# Crystals that contain cadmium compared by density and volume per atom

The 20 crystals that contain cadmium in this table are compared by density and volume per atom. The calculations used SevenNet-0 and were run in SevenNet. The mean atomic masses are determined by the formulas, not by the calculations.

```
crystal	mean atomic mass (u)	density (g/cm³)	volume per atom (Å³)
Mg3Zn2CdO6 (Pm)	34.3	4.364	13.07
CdSO4 (Pmn2_1)	34.7	4.416	13.07
MgAlGa3CdO8 (R3m)	35.8	5.346	11.11
MgCdO2 (P-4m2)	42.2	4.814	14.55
Mg2Zn3Cd3O8 (P3m1)	44.4	5.261	14.01
Zn5Cd2GeO8 (P3m1)	47.0	5.608	13.92
CaCdSn2O6 (R3)	48.6	5.873	13.74
Zn3Cd2O5 (R3m)	50.1	5.878	14.15
ScInCd2O5 (P6_3/mmc)	51.6	5.755	14.89
CdNiS2 (P3m1)	58.8	4.816	20.28
ZnCd2Co6Si3 (Cmmm)	60.7	8.032	12.54
HfCd2SnO6 (Cm)	61.8	7.274	14.11
ZnCd3Se2S2 (Pm)	78.1	4.910	26.41
ScCd (CsCl type)	78.7	5.860	22.30
Mg2ZnCdTe4 (P3m1)	92.1	4.536	33.71
Ba3Cd3SiGe2 (R32)	102.5	5.414	31.44
Cd2Sn2TeSe3 (P4/mmm)	103.3	6.384	26.88
CdHg3S4 (P3m1)	105.3	6.494	26.93
In2Cd (antifluorite)	114.0	6.659	28.43
Cd3HgTe4 (R3m)	131.0	5.951	36.56
```

The volume per atom ranges from 11.11 Å³ for MgAlGa3CdO8 to 36.56 Å³ for Cd3HgTe4. Sorted by mean atomic mass, the crystals fall roughly into the same order by volume per atom. A higher mean atomic mass usually comes with a larger volume per atom.

The tendency does not hold for ZnCd2Co6Si3 and MgCdO2. The mean atomic mass of ZnCd2Co6Si3, 60.7 u, is higher than that of MgCdO2, 42.2 u, but its volume per atom, 12.54 Å³, is smaller than the 14.55 Å³ of MgCdO2. Of the crystals in the table, 3 contain tellurium. Their mean volume per atom is 32.38 Å³, against 17.94 Å³ for the remaining crystals. A calculated result does not establish that a crystal can be made, and some of the crystals considered here exist only on paper.